# Distance to the site's neighbours and change in volume per atom of point defects in crystals that contain silicon: calculated values

The table lists the calculated distance to the site's neighbours and change in volume per atom of 15 point defects in crystals that contain silicon, obtained at the CHGNet 0.3.0 level with the chgnet package.

```
crystal	crystal structure	defect	mean distance to neighbours (Å)	change in volume (%)
HfPdSi	Pnma	12.5% As	2.711	0.662
NbSiC2	P6_3mc	12.5% Ga	2.023	1.162
SiGe2	I-4m2	25% Sb	2.641	8.977
Pt8Si7Ge	Pm	14.3% As	2.924	3.936
Si4Ge5Sn	Cm	B-doped, cell of 30 atoms	2.104	-3.223
ZnIr2Si2	P-3m1	16.7% Ge	2.566	1.260
SnSiO4	P2_1	Ta-doped, cell of 24 atoms	1.990	10.497
LaNbSi2O8	I-4m2	Fe-doped, cell of 48 atoms	1.833	1.290
Si	diamond	6.25% C	2.041	-7.785
SiGeO4	C2	6.25% N	1.695	0.125
ZnSiN2	R3m	Ga-doped, −1% biaxial strain in the (0001) plane, cell of 28 atoms	1.952	-0.190
MnCo2Si	Heusler	Ga-doped, cell of 32 atoms	2.542	1.016
ZrHfSi2O8	I-4m2	25% Sb	2.009	7.564
Si5GeN8	Cc	Ce-doped, cell of 28 atoms	2.144	6.236
CaAl2Si2	P-3m1	In-doped, cell of 30 atoms	2.756	1.776
```

No crystal in the table exceeded the change in volume per atom of Ta-doped SnSiO4, which came to 10.497 %, and none fell below the -7.785 % of Si with 6.25% C. Across these crystals, the change in volume per atom and the distance to the site's neighbours appeared to vary independently.